### Change in volume per atom and distance to the site's neighbours of point defects in crystals that contain copper

Here are 10 point defects in crystals that contain copper. Their change in volume per atom and distance to the site's neighbours were calculated with PBE in VASP.

```
crystal	crystal structure	defect	change in volume (%)	mean distance to neighbours (Å)
Cu2O	Pn-3m	Co-doped, cell of 24 atoms	-0.15	1.839
MnNi4Cu3	I4/mmm	16.7% Pd	2.45	2.580
MgCu4Sn	F-43m	Bi-doped, cell of 24 atoms	1.71	3.031
AlCuRu	half-Heusler	Sn-doped, cell of 24 atoms	1.80	2.533
Co3Cu3Pt2	P-4m2	12.5% Ir	-0.21	2.610
CuAu7	Fm-3m	Pt-doped, cell of 32 atoms	0.33	2.935
CoCuPt2	Pmmm	25% Pd	-0.33	2.689
ZnCu4	I4/m	25% Au	1.79	2.654
CuAgS	Cmcm	12.5% Zn	3.01	2.321
MgAl2Cu	Cmcm	12.5% Ni	-0.60	2.560
```

I see no consistent link between the change in volume per atom and the distance to the site's neighbours in these data. At 3.031 Å, the distance to the site's neighbours of Bi-doped MgCu4Sn is the largest here. The distance to the site's neighbours of Co-doped Cu2O, 1.839 Å, is the smallest.